This table gives the volume per atom and band gap of 6 crystals that contain scandium. The figures were calculated, using PBE+U within VASP.

\begin{tabular}{lrrr}
\hline
crystal & structure & volume per atom (Å³) & band gap (eV) \\
\hline
ScAlIn2O4 & P-3m1 & 13.5 & 0.000 \\
ScAlCu2O4 & P-3m1 & 11.7 & 2.309 \\
Sc2InCuO4 & P-6m2 & 13.9 & 0.000 \\
ScGaCu2O4 & P-3m1 & 12.3 & 1.391 \\
NaScO2 & R-3m & 12.0 & 3.989 \\
ScCrO3 & R3c & 11.0 & 2.528 \\
\hline
\end{tabular}

As a general trend, a crystal with a larger band gap tends to have a smaller volume per atom. Compare NaScO2 with ScAlCu2O4. The band gap is 3.989 eV for NaScO2 and 2.309 eV for ScAlCu2O4, so NaScO2 has the larger band gap, but its volume per atom is larger: 12.0 Å³ against 11.7 Å³.